# Calculated band gap, electron affinity and ionisation energy of films with (100) faces

The table below lists the band gap, electron affinity and ionisation energy of 14 films with (100) faces, all calculated with HSEsol in the unnamed plane-wave code. The crystal structures used here had been relaxed beforehand with PBEsol.

| crystal | crystal structure | film | band gap (eV) | electron affinity (eV) | ionisation energy (eV) |
|---|---|---|---|---|---|
| K5Ba2Sb3(100) | I4/mmm | 11.6 Å | 0.653 | 2.0 | 2.66 |
| SnSiO4(100) | I-4 | 10.5 Å | 4.292 | 5.0 | 9.29 |
| Zn5Se2S3(100) | C2 | 17.3 Å | 2.272 | 4.1 | 6.36 |
| Hf2Ti2SeO7(100) | – | 12 Å, Se at the surface | 2.264 | 4.3 | 6.54 |
| Ga2InAs3(100) | Imm2 | 6.1 Å | 0.795 | 4.6 | 5.36 |
| GaIn2Sb2As(100) | Imm2 | 8.8 Å | 1.316 | 3.7 | 4.97 |
| Al2GaInN4(100) | I-4 | 11.4 Å | 1.030 | 4.3 | 5.31 |
| Zn5TeSe4(100) | I-4m2 | 6.1 Å | 2.355 | 3.5 | 5.86 |
| MgFeF4(100) | Cmmm | 6.7 Å | 3.587 | 3.5 | 7.10 |
| HgSO4(100) | Pmn2_1 | 16.4 Å | 3.100 | 5.6 | 8.73 |
| Sr2Fe2Se2OF2(100) | I4/mmm | 4.0 Å | 1.769 | 3.4 | 5.15 |
| TiO2(100) | P2_1/c | 14.1 Å | 3.703 | 5.0 | 8.71 |
| Sc4InN5(100) | C2/m | 13.8 Å | 0.458 | 3.2 | 3.68 |
| BaScIO2(100) | Cmcm | 9.1 Å | 1.485 | 3.8 | 5.26 |

As a rule, though not always, a crystal with a higher ionisation energy also has a larger electron affinity. An exception is found in MgFeF4(100) and Al2GaInN4(100), where the crystal with the higher ionisation energy, MgFeF4(100) (7.10 eV against 5.31 eV), has the smaller electron affinity, 3.5 eV against 4.3 eV. One more exception involves Zn5TeSe4(100) and BaScIO2(100). If we compare the two, the ionisation energy of Zn5TeSe4(100) is higher, 5.86 eV against 5.26 eV. Its electron affinity, however, is smaller: 3.5 eV for Zn5TeSe4(100) and 3.8 eV for BaScIO2(100). The 6 crystals that contain oxygen have a mean electron affinity of 4.5 eV, compared with 3.6 eV for the rest. The largest electron affinity in the table belongs to HgSO4(100) (5.6 eV), the smallest to K5Ba2Sb3(100) (2.0 eV).